The Debye temperature and Poisson's ratio reported here for 12 crystals that contain sulfur are calculated values. They were obtained with UPET, using PET-MAD-S 1.6.

```
crystal             elastic Debye temperature (K)  Poisson's ratio
Sn3SeS2 (P-3m1)                            252.87           0.2820
Ga4Te2Se3S (Cm)                            219.11           0.2131
HfTiPt2S8 (C2/m)                           241.19           0.2704
Zn3Be2Se4S (I-4m2)                         354.72           0.2595
Sr3CaS4 (Pm-3m)                            362.14           0.2288
ZnCdCu4Sn2S8 (C2)                          285.70           0.3369
CuAgSb2S4 (Pmn2_1)                         224.95           0.2906
ScAlCu2SeS3 (P1)                           284.78           0.3730
Zn3Cd2SeS4 (Cm)                            273.30           0.3321
InCd2AgS4 (Pmn2_1)                         193.92           0.3907
Mg4CdSe4S (Imm2)                           251.65           0.3405
Al2SeS (Pmn2_1)                            295.40           0.2899
```

Of the crystals listed, Sr3CaS4 has the highest Debye temperature (362.14 K) and InCd2AgS4 the lowest Debye temperature (193.92 K). Within this set, the Debye temperatures and Poisson's ratios show no evident correlation. The mean Debye temperature amounts to 304.57 K for the 3 crystals that contain zinc and to 258.45 K for all other crystals in the table.